This data set lists the minimum optical phonon frequency, transverse speed of sound and Poisson's ratio of 10 crystals that contain zinc, all calculated with SevenNet-l3i5 in SevenNet.

```
crystal             min. optical phonon at Γ (cm⁻¹)  transverse speed of sound (km/s)  Poisson's ratio
Mg6ZnO7 (C2/m)                                  129                             4.840            0.235
ZnCdSn2O6 (Cm)                                   65                             2.189            0.279
RbKZn2F6 (P4/mmm)                                89                             2.841            0.289
ZnIn2SnO6 (R-3)                                  99                             2.805            0.316
Zn2Cd2TeSe3 (Pmm2)                               39                             1.784            0.340
ZnCuO2 (P4/mmm)                                -266                             2.798            0.357
Mn3Zn4Pt (Cmmm)                                  58                             1.783            0.358
Zn2CdSnO4 (P1)                                   62                             1.979            0.380
Zn3CdO4 (Cm)                                     64                             2.318            0.381
ZrZnP (P-62m)                                    62                             2.014            0.405
```

As a general tendency, the transverse speed of sound is higher where the minimum optical phonon frequency is higher. Compare Zn2CdSnO4 with ZnCuO2. Although Zn2CdSnO4 has the higher minimum optical phonon frequency (62 cm⁻¹, against -266 cm⁻¹ for ZnCuO2), its transverse speed of sound of 1.979 km/s is lower than the 2.798 km/s of ZnCuO2. Of all crystals in the table, Mg6ZnO7 has the highest minimum optical phonon frequency (129 cm⁻¹) and ZnCuO2 the lowest (-266 cm⁻¹).

The table follows the common convention of listing imaginary phonon frequencies as negative numbers. Any structure with one of these is not stable in its present form.